**A comparison of band gap, effective electron mass and effective hole mass across crystals of space group R3m**

The band gap, effective electron mass and effective hole mass of 10 crystals of space group R3m are given in the table below. None of these values is measured: each was calculated with r2SCAN in VASP. The crystal structures had already been relaxed with PBE before these calculations were done. It should be remembered that these calculations cannot tell us whether every one of these crystals can be made. Some are known only on paper.

```
crystal      band gap (eV)  electron mass (mₑ)  hole mass (mₑ)
MgTiO3                 2.9                0.47           1.488
BaSnO2                 2.0                1.08           1.101
Al5As4P                1.8                0.33           0.286
Zn4SnS5                1.8                0.58           0.925
AlInP2                 1.7                0.33           0.276
YSc2InN4               1.2                0.44           0.433
CdPbTe2                1.1                0.50           0.595
Si3SnC4                0.8                0.31           0.541
Al2In5As3P4            0.7                0.07           0.186
Sn4PbTe4S              0.3                0.16           0.159
```

The effective electron mass is largest for BaSnO2, at 1.08 mₑ, and smallest for Al2In5As3P4, at 0.07 mₑ. The data suggest that the effective electron mass tends to increase with the effective hole mass, even if not every crystal follows this. MgTiO3 goes against this. Its effective hole mass is larger than that of Zn4SnS5 (1.488 mₑ against 0.925 mₑ), yet its effective electron mass is smaller (0.47 mₑ against 0.58 mₑ). Taking the 3 crystals that contain phosphorus on their own gives a mean effective electron mass of 0.24 mₑ, while the rest of the table averages 0.51 mₑ.